## Computed band gaps of crystals that contain aluminium

This record gives calculated band gaps for 7 crystals that contain aluminium. The calculations were run in PySCF with RPBE+D3. Structural relaxation had been done separately, with PBEsol. The mean atomic mass column was taken from the formula, not from the calculations.

```
crystal  structure  band gap (eV)  mean atomic mass (u)
Al2AsP       P-4m2           1.46                  40.0
InAlN2        P3m1           1.09                  42.5
InAlSb2      F-43m           0.58                  96.3
Al4AsP3         Cm           1.62                  34.5
InAlSb2        R3m           0.53                  96.3
InAlSb2      P-4m2           0.63                  96.3
AlBN2        P-4m2           3.13                  16.5
```

Crystals with a larger band gap generally had a lower mean atomic mass.